### Calculated volume per atom and density of crystals that contain tellurium

We look at the volume per atom and density of 10 crystals that contain tellurium. The numbers are calculated, not measured. The method is PBEsol, and the program is VASP 6.6.1. The mean atomic mass is not a calculated result. It follows directly from the formula.

```
crystal,volume per atom (Å³),mean atomic mass (u),density (g/cm³)
Pb6TeSe5 (P-6m2),35.979,147.1,6.8
Cd5Te3Se2 (Cm),31.696,110.3,5.8
In2TeS2 (I4_1md),31.055,84.3,4.5
Te5Se (P1),30.589,119.5,6.5
BeHg2Te3 (P3m1),30.308,132.2,7.2
AlAgTe2 (P-4m2),29.939,97.5,5.4
Cd6TeSe5 (P3m1),29.207,99.7,5.7
Li2SiTe3 (Imm2),28.705,70.8,4.1
GeSnTe2 (Pmmm),28.570,111.6,6.5
CdHg3TeSeS2 (Amm2),28.394,123.1,7.2
```

Crystals with a higher density mostly have a higher mean atomic mass as well. This is a tendency, not a strict rule. Compare CdHg3TeSeS2 with Pb6TeSe5. The density of CdHg3TeSeS2 is higher, 7.2 g/cm³ against 6.8 g/cm³. But the mean atomic mass of CdHg3TeSeS2 is lower, 123.1 u against 147.1 u. The less dense crystal here is Pb6TeSe5. This holds although its atoms are heavier. Its volume per atom is 35.979 Å³. For CdHg3TeSeS2, the volume per atom is only 28.394 Å³. The extra room more than cancels the extra mass.